Computed values of the band gaps are given for 6 crystals of space group R-3. We used LDA within Quantum ESPRESSO. All structures had been relaxed with PBEsol before these calculations. The calculations do not produce the mean atomic mass. We obtain it from the formula of each crystal.

| crystal | mean atomic mass (u) | band gap (eV) |
|---|---|---|
| Ba2LaSbO6 | 63 | 4.0 |
| LiNbO3 | 30 | 3.9 |
| MgTiO3 | 24 | 3.6 |
| CaLa2FeO6 | 47 | 0.0 |
| SrLa2FeO6 | 52 | 0.0 |
| AgSbO3 | 56 | 0.0 |

No systematic dependence of the mean atomic mass on the band gap appears in these data.